# Computed band gap, lattice parameter c and mean nearest-neighbour distance of crystals of space group P4/nmm

I computed band gap, lattice parameter c and mean nearest-neighbour distance for 7 crystals of space group P4/nmm with PBE+D3, using Quantum ESPRESSO. The results are in the table.

\begin{tabular}{lrrr}
\hline
crystal & band gap (eV) & c (Å) & mean nearest-neighbour distance (Å) \\
\hline
BaIn2 & 0.000 & 8.172 & 3.276 \\
CaLa & 0.000 & 10.823 & 3.671 \\
NaZnP & 0.989 & 6.840 & 2.617 \\
BiIO & 1.551 & 9.260 & 2.703 \\
BiBrO & 2.187 & 8.251 & 2.628 \\
BiClO & 2.620 & 7.493 & 2.581 \\
CaHBr & 3.994 & 8.057 & 2.541 \\
\hline
\end{tabular}

Along the group series BiClO 2.620 eV, BiBrO 2.187 eV, BiIO 1.551 eV, the band gap falls without a break. Where the band gap is larger, the mean nearest-neighbour distance is mostly smaller. One exception: BiIO has a larger band gap than NaZnP, 1.551 eV against 0.989 eV, but its mean nearest-neighbour distance is larger, 2.703 Å against 2.617 Å.